**Crystals of space group Im-3m, calculated lattice parameter a, Debye temperature and shear modulus**

Unnamed-code calculations with PBE provided the lattice parameter a, Debye temperature and shear modulus of the 8 crystals of space group Im-3m in the table.

```
crystal	a (Å)	elastic Debye temperature (K)	shear modulus (GPa)
AlGa3Co4	5.747	444.99	77
Al4Co3Ru	5.794	619.89	123
Al4CoRu3	5.947	529.76	106
AlRu4Ge3	6.041	393.82	78
Li4MgHg3	6.661	187.12	16
W3MoO12	7.648	611.91	123
Ta4Co7Ge6	7.729	388.15	87
La4Mg3Zn	7.825	225.29	22
```

The highest and lowest values of the Debye temperature are those of Al4Co3Ru (619.89 K) and Li4MgHg3 (187.12 K). Crystals with a higher shear modulus generally have a higher Debye temperature as well.

Contrary to this tendency, the Debye temperature of Ta4Co7Ge6 (388.15 K) is lower than that of AlGa3Co4 (444.99 K), even though the shear modulus of Ta4Co7Ge6 (87 GPa) is higher than that of AlGa3Co4 (77 GPa). The 4 crystals in the table that contain aluminium differ in mean Debye temperature from the others: 497.12 K compared with 353.12 K.